## Crystals of space group Pmm2, mean nearest-neighbour distance, degree of spin polarisation near the Fermi level, net spin moment per atom and Fermi velocity

For 8 crystals of space group Pmm2 we now have mean nearest-neighbour distance, degree of spin polarisation near the Fermi level, net spin moment per atom and Fermi velocity, calculated at the LDA level in SIESTA. They are all in the table.

```
crystal,mean nearest-neighbour distance (Å),degree of spin polarisation (%),net moment per atom (μB),mean Fermi velocity (×10⁵ m/s)
MnFePdPt,2.63,12.06,1.69,2.85
Fe2NiPt,2.50,31.37,1.51,2.85
Co3Pd,2.45,61.68,1.32,3.14
MgCrPBr,2.41,99.72,1.00,3.07
Ni3Pd,2.46,81.11,0.56,1.79
KTiSeO,2.21,88.64,0.25,2.08
RbTiSeO,2.24,88.99,0.25,2.09
CsTiSeO,2.27,48.33,0.20,1.99
```

Roughly speaking, net spin moment per atom follows Fermi velocity: a higher Fermi velocity mostly goes with a larger net spin moment per atom. Compare Co3Pd with MnFePdPt: Fermi velocity is 3.14 ×10⁵ m/s and 2.85 ×10⁵ m/s, net spin moment per atom is 1.32 μB and 1.69 μB. So Co3Pd has the higher Fermi velocity but the smaller net spin moment per atom. Where only one element changes down a group, the Fermi velocity goes up at some steps and down at others: KTiSeO 2.08 ×10⁵ m/s, RbTiSeO 2.09 ×10⁵ m/s, CsTiSeO 1.99 ×10⁵ m/s. Keep in mind that these calculations say nothing about whether every crystal here can actually be made. Some exist only on paper.